**Results for films that contain tungsten, work function, surface energy and density of states near the Fermi level**

For 19 films that contain tungsten I computed the work function, surface energy and density of states near the Fermi level with LDA in GPAW 26.7.0, and the results are collected in the table below.

```
crystal        crystal structure    film  work function (eV)  surface energy (J/m²)  DOS within 0.2 eV of the Fermi level (states/eV per atom)
TiTaWMo(010)                Cmm2   9.1 Å                 4.9                    2.8                                                        1.1
W2Mo(110)                   Cmme   5.1 Å                 4.5                    3.6                                                        1.1
WMo(100)                    Cmmm   9.4 Å                 4.4                    4.1                                                        1.0
MnW3(0001)                  R-3m   4.5 Å                 4.3                    3.6                                                        0.9
Al5W(10-10)               P6_322   4.2 Å                 4.7                    2.2                                                        0.7
TiWCN(11-20)                P3m1   4.3 Å                 4.3                    3.6                                                        0.7
WMo2(10-10)            CdI2 type  15.3 Å                 4.4                    3.4                                                        0.6
WAs(110)                  I4_1md   5.9 Å                 4.7                    1.6                                                        0.6
W3Si4Ge2(010)               C2/m   4.6 Å                 4.9                    2.3                                                        0.6
WSiGe(001)                  Cmcm   9.2 Å                 4.6                    2.3                                                        0.6
Nb2W2Mo(100)                C2/m  19.4 Å                 3.9                    3.1                                                        0.6
VWO4(010)                   Cmmm  13.5 Å                 5.8                    1.2                                                        0.6
WN(11-20)                WC type   8.5 Å                 4.7                    2.2                                                        0.5
TiWSi4(110)                 F222   8.0 Å                 4.5                    2.7                                                        0.5
WMoN2(11-20)                P3m1   4.2 Å                 4.4                    2.9                                                        0.5
TaNbW2O8(010)               Cmmm  10.4 Å                 5.0                    1.7                                                        0.5
WSi2(110)                 I4/mmm  11.3 Å                 4.6                    2.6                                                        0.5
TaNbWC3(110)                I4mm   4.4 Å                 4.0                    1.8                                                        0.4
WP2(010)                  Cmc2_1  11.1 Å                 5.1                    1.8                                                        0.4
```

On the whole, a larger work function goes along with a lower surface energy in this set. One pair that goes against the trend is TiTaWMo(010) and TaNbWC3(110). The work function is 4.9 eV for TiTaWMo(010) and 4.0 eV for TaNbWC3(110), while the surface energy is 2.8 J/m² and 1.8 J/m², so the surface energy of TiTaWMo(010) is higher despite its larger work function. WMo(100) and Nb2W2Mo(100) also go against the trend: WMo(100) has the larger work function (4.4 eV against 3.9 eV), yet its surface energy is higher, at 4.1 J/m² compared with 3.1 J/m² for Nb2W2Mo(100). Splitting the table, the 6 crystals that contain molybdenum come to a mean surface energy of 3.3 J/m², and the others to 2.3 J/m². The surface energy spans from 1.2 J/m² for VWO4(010) up to 4.1 J/m² for WMo(100).